**Point defects in crystals that contain silicon, calculated distance to the site's neighbours, substitution energy and maximum gap near the Fermi level**

Calculated values of distance to the site's neighbours, substitution energy and maximum gap near the Fermi level for 8 point defects in crystals that contain silicon follow. Method: r2SCAN. Program: VASP.

```
crystal   crystal structure                      defect  mean distance to neighbours (Å)  substitution energy (eV)  max. gap near the Fermi level (eV)
CdSiP2                I-42d   N-doped, cell of 32 atoms                            2.133                       0.0                                 1.4
Si3Ge2                   Cm  As-doped, cell of 30 atoms                            2.457                       0.6                                 0.7
SiGe3O8                Pmmm  Ga-doped, cell of 48 atoms                            1.923                       1.3                                 3.2
SiGe             I2_12_12_1  Bi-doped, cell of 32 atoms                            2.667                       1.7                                 0.4
Si4SnC5                  Cm   P-doped, cell of 30 atoms                            2.247                       1.8                                 1.3
Si4Ge                    Cm  Mg-doped, cell of 30 atoms                            2.569                       2.3                                 0.5
SiC                  P6_3mc  Mn-doped, cell of 32 atoms                            1.965                       2.8                                 0.5
Si3Ge3N8               Imm2   C-doped, cell of 28 atoms                            1.940                       3.8                                 1.7
```

The distance to the site's neighbours is largest for Bi-doped SiGe and smallest for Ga-doped SiGe3O8, at 2.667 Å and 1.923 Å. A larger maximum gap near the Fermi level tends to go with a smaller distance to the site's neighbours. Against this, P-doped Si4SnC5 has a larger maximum gap near the Fermi level than Mn-doped SiC (1.3 eV against 0.5 eV) but a larger distance to the site's neighbours (2.247 Å against 1.965 Å).

Each defect is neutral, and its energy is for exchange of atoms with the pure elements.